# Crystals of space group R32: calculated volume per atom, density of states near the Fermi level and density

The table below lists the volume per atom, density of states near the Fermi level and density of 6 crystals of space group R32, calculated with HSE06 in the unnamed plane-wave code.

| crystal | volume per atom (Å³) | DOS within 0.2 eV of the Fermi level (states/eV per atom) | density (g/cm³) |
|---|---|---|---|
| InPd5 | 15.7 | 0.407 | 11.433 |
| InAu5 | 18.1 | 0.259 | 16.805 |
| InAg5 | 18.3 | 0.239 | 9.880 |
| InCu5 | 13.6 | 0.233 | 8.826 |
| Al5Mo | 15.2 | 0.221 | 4.209 |
| TaV2N3 | 9.2 | 0.041 | 9.804 |

In general, a larger volume per atom is accompanied by a higher density of states near the Fermi level. An exception is InAg5: its volume per atom (18.3 Å³) is larger than that of InPd5 (15.7 Å³), yet its density of states near the Fermi level (0.239 states/eV per atom) is lower than that of InPd5 (0.407 states/eV per atom). Of all entries, InAg5 shows the largest volume per atom, 18.3 Å³, and TaV2N3 the smallest, 9.2 Å³.